## Surface energy and mean nearest-neighbour distance for a set of films with (11-20) faces that contain sulfur

This table contains 11 films with (11-20) faces that contain sulfur and their surface energy and mean nearest-neighbour distance, each calculated with MACE-MPA-0 in MACE.

```
crystal            crystal structure    film  surface energy (J/m²)  mean nearest-neighbour distance (Å)
CsLuS2(11-20)                   R-3m   4.0 Å                    0.3                               2.8284
HgPbS2(11-20)                    R3m   6.1 Å                    0.2                               2.5658
Mg3HgSe2S2(11-20)               P3m1  10.4 Å                    0.4                               2.4849
CrCuS2(11-20)                    R3m   7.0 Å                    0.5                               2.2404
KBiS2(11-20)                    R-3m   4.2 Å                    0.2                               2.6975
Y2Se2S(11-20)                  P-6m2   8.8 Å                    0.6                               2.6951
CeTiS2(11-20)                   R-3m   7.5 Å                    0.8                               2.4921
NbS(11-20)                 NiAs type   9.8 Å                    0.9                               2.4554
Zn2Cd2HgS5(11-20)                R3m   4.1 Å                    0.2                               2.3899
CrAgS2(11-20)                    R3m   5.3 Å                    0.5                               2.3164
Be2Cd2TeS3(11-20)               P3m1   7.8 Å                   −0.1                               2.2899
```

In these data, the surface energy gives no clear indication of the mean nearest-neighbour distance. At 2.8284 Å, the mean nearest-neighbour distance of CsLuS2(11-20) is the largest in the set. That of CrCuS2(11-20), 2.2404 Å, is the smallest.